This table holds calculated estimated Vickers hardness, formation energy and transverse speed of sound for 18 crystals of space group R3m that contain arsenic. The method is PBEsol, and the program is VASP.

```
crystal      estimated Vickers hardness (GPa)  formation energy (eV/atom)  transverse speed of sound (km/s)
In2SbAs                                  3.38                       −0.11                             1.993
GaIn4As5                                 4.21                       −0.20                             2.247
AlIn4As5                                 4.25                       −0.23                             2.310
In5As3P2                                 4.30                       −0.19                             2.322
AlGaIn3As5                               4.59                       −0.24                             2.417
Al3GaSb2As2                              4.80                       −0.21                             2.707
Ga4In3As7                                5.00                       −0.23                             2.467
Al2GaIn2As5                              5.06                       −0.29                             2.628
AlGa4Sb2As3                              5.10                       −0.20                             2.571
Ga3In2As4P                               5.34                       −0.25                             2.595
Al3In2As3P2                              5.38                       −0.35                             2.930
Al7Sb2As4P                               5.44                       −0.32                             3.110
Ga5Sb2As2P                               5.45                       −0.20                             2.621
Al3GaSbAs3                               5.55                       −0.30                             2.947
Al3In2As2P3                              5.56                       −0.37                             3.058
Ga3In2As2P3                              5.80                       −0.26                             2.807
Al2AsP                                   6.42                       −0.50                             3.723
Al3Ga2As3P2                              6.60                       −0.42                             3.365
```

The transverse speed of sound ranges from 1.993 km/s for In2SbAs up to 3.723 km/s for Al2AsP. Crystals with a higher transverse speed of sound mostly have a higher estimated Vickers hardness too. Al7Sb2As4P and Ga3In2As2P3 go against this. Al7Sb2As4P has the higher transverse speed of sound, 3.110 km/s to 2.807 km/s, while its estimated Vickers hardness of 5.44 GPa is lower than the 5.80 GPa of Ga3In2As2P3. Of the crystals here, 11 contain indium. The transverse speed of sound averages 2.525 km/s among them and 3.006 km/s among the rest.